# Table of band gap, mean nearest-neighbour distance and density for crystals of space group I-4m2 that contain selenium

In the following table, 12 crystals of space group I-4m2 that contain selenium are compared by their band gap, mean nearest-neighbour distance and density, as calculated with LDA in SIESTA.

\begin{tabular}{lrrr}
\hline
crystal & band gap (eV) & mean nearest-neighbour distance (Å) & density (g/cm³) \\
\hline
In2CuBiSe2 & 0.000 & 2.58 & 6.531 \\
Cd5SeS4 & 0.978 & 2.51 & 5.166 \\
RbHg2AsSe & 0.000 & 2.72 & 6.634 \\
In2AgBiSe2 & 0.000 & 2.66 & 6.450 \\
Mg5SeS4 & 2.918 & 2.46 & 2.366 \\
Hg5SeS4 & 0.000 & 2.54 & 7.877 \\
GeBiSbSe4 & 0.000 & 2.82 & 6.465 \\
GeSb2Se4 & 0.000 & 2.80 & 5.844 \\
RbCd2AsSe & 0.000 & 2.71 & 4.838 \\
Cd3Hg2Se5 & 0.000 & 2.62 & 6.763 \\
In2AuBiSe2 & 0.000 & 2.66 & 7.255 \\
ZnCd2Se3 & 0.727 & 2.51 & 5.824 \\
\hline
\end{tabular}

As a rule, though with some exceptions, the band gap is smaller for crystals whose density is higher. Compared with RbCd2AsSe, ZnCd2Se3 has a higher density (5.824 g/cm³ versus 4.838 g/cm³) but a larger band gap (0.727 eV versus 0.000 eV), contrary to the general pattern. With LDA, calculated band gaps tend to fall below the measured values. With LDA, calculated volumes tend to be slightly too small, which makes densities slightly too high.